We calculated lattice parameter a, minimum optical phonon frequency and maximum zone-centre phonon frequency without LO shift for 8 crystals of space group R3m with revPBE+D3(BJ), using VASP, and put the results in the table below. Just to be clear, the mean atomic mass comes from the formula, not from the calculations.

```
crystal,a (Å),min. optical phonon at Γ (cm⁻¹),mean atomic mass (u),"max. phonon at Γ, no LO shift (cm⁻¹)"
MgSnN2,3.4013,115.5,43,662
In2TeSe,4.1740,36.0,109,211
AlAgSeS,3.9852,33.0,61,543
ZnHgTeS,4.2356,28.0,106,297
ZnCdTeSe,4.2952,33.6,96,213
NaAlSeS,3.9442,37.8,40,599
AlCuSeS,3.8235,48.5,50,537
Al2TeSe,3.8832,55.3,65,457
```

- Of all the crystals listed, ZnCdTeSe comes out with the largest lattice parameter a, 4.2952 Å, while MgSnN2 has the smallest, 3.4013 Å.
- Minimum optical phonon frequency and lattice parameter a mostly pull in opposite directions in this table.
- One exception is In2TeSe against AlAgSeS: In2TeSe has the higher minimum optical phonon frequency (36.0 cm⁻¹ versus 33.0 cm⁻¹), but its lattice parameter a is larger, 4.1740 Å versus 3.9852 Å.
- Take the 4 crystals that contain tellurium: mean lattice parameter a 4.1470 Å. The others: mean lattice parameter a 3.7885 Å.

Keep in mind that some of these crystals exist only on paper, and calculations of this kind can't say whether every one of them can be made.